## Table of Debye temperature, bulk modulus, band gap and Poisson's ratio for crystals that contain selenium

The table below lists Debye temperature, bulk modulus, band gap and Poisson's ratio for 7 crystals that contain selenium. These are calculated values, obtained with PBEsol using VASP.

| crystal | structure | elastic Debye temperature (K) | bulk modulus (GPa) | band gap (eV) | Poisson's ratio |
|---|---|---|---|---|---|
| Mg6TeSeO12 | R-3 | 632.7 | 134.8 | 2.61 | 0.2657 |
| Ca3MgSe4 | Pm-3m | 342.1 | 54.3 | 1.16 | 0.2313 |
| MgScSe2I | P2/m | 191.5 | 30.9 | 1.04 | 0.3167 |
| AlCuSeS | Pmm2 | 335.2 | 82.2 | 1.03 | 0.3311 |
| CaCu2SnSe4 | I-42m | 158.8 | 54.9 | 0.31 | 0.4191 |
| GePbSe2 | P4/mmm | 252.0 | 61.5 | 0.00 | 0.2552 |
| In2Ag2TeSe3 | C2 | 171.1 | 51.0 | 0.00 | 0.3720 |

In most cases, a crystal whose band gap is larger also has a Debye temperature that is higher. CaCu2SnSe4 goes against this. Its band gap is larger than that of GePbSe2 (0.31 eV against 0.00 eV), yet its Debye temperature is lower (158.8 K against 252.0 K). The mean band gap is 1.60 eV for the 3 crystals that contain magnesium and 0.34 eV for all the others.